Below are the ionisation energy and electron affinity of 16 films with (111) faces, obtained from HSE06 calculations in VASP 6.6.1. Structural relaxation preceded these calculations and used PBE.

```json
[
  {"crystal": "BaF2(111)", "crystal structure": "fluorite", "film": "7.2 Å", "ionisation energy (eV)": 8.71, "electron affinity (eV)": 1.0},
  {"crystal": "Sr3H2F4(111)", "crystal structure": "–", "film": "10 Å, H at the surface", "ionisation energy (eV)": 6.40, "electron affinity (eV)": 1.0},
  {"crystal": "SrF2(111)", "crystal structure": "–", "film": "10 Å, F at the surface", "ionisation energy (eV)": 9.25, "electron affinity (eV)": 1.1},
  {"crystal": "PbF2(111)", "crystal structure": "fluorite", "film": "13.8 Å", "ionisation energy (eV)": 7.63, "electron affinity (eV)": 2.0},
  {"crystal": "SrH2(111)", "crystal structure": "–", "film": "10 Å, H at the surface", "ionisation energy (eV)": 4.76, "electron affinity (eV)": 2.2},
  {"crystal": "Sr3Cl2F4(111)", "crystal structure": "–", "film": "10 Å, Cl at the surface", "ionisation energy (eV)": 9.60, "electron affinity (eV)": 2.8},
  {"crystal": "Cs2TeCl6(111)", "crystal structure": "Fm-3m", "film": "6.2 Å", "ionisation energy (eV)": 6.72, "electron affinity (eV)": 3.0},
  {"crystal": "Si(111)", "crystal structure": "diamond", "film": "9.5 Å, H-capped", "ionisation energy (eV)": 5.23, "electron affinity (eV)": 3.4},
  {"crystal": "Ge(111)", "crystal structure": "diamond", "film": "10.0 Å, H-capped", "ionisation energy (eV)": 4.87, "electron affinity (eV)": 3.9},
  {"crystal": "Cu2O(111)", "crystal structure": "Pn-3m", "film": "9.9 Å", "ionisation energy (eV)": 5.76, "electron affinity (eV)": 3.9},
  {"crystal": "Sr3H4Cl2(111)", "crystal structure": "–", "film": "10 Å, Cl at the surface", "ionisation energy (eV)": 7.08, "electron affinity (eV)": 4.0},
  {"crystal": "Rb2TiCl6(111)", "crystal structure": "Fm-3m", "film": "17.7 Å", "ionisation energy (eV)": 7.66, "electron affinity (eV)": 4.1},
  {"crystal": "Sr3H4Br2(111)", "crystal structure": "–", "film": "10 Å, Br at the surface", "ionisation energy (eV)": 7.32, "electron affinity (eV)": 4.3},
  {"crystal": "Ag2O(111)", "crystal structure": "Pn-3m", "film": "11.1 Å", "ionisation energy (eV)": 5.83, "electron affinity (eV)": 4.4},
  {"crystal": "MgTe2(111)", "crystal structure": "Pa-3", "film": "12.3 Å", "ionisation energy (eV)": 6.06, "electron affinity (eV)": 4.7},
  {"crystal": "Rb2SnBr6(111)", "crystal structure": "Fm-3m", "film": "19.1 Å", "ionisation energy (eV)": 7.25, "electron affinity (eV)": 4.8}
]
```

Knowing the ionisation energy of a crystal in this set says little about its electron affinity. Crystals that contain fluorine, 5 in number, average 1.6 eV in electron affinity, while the remainder average 3.9 eV.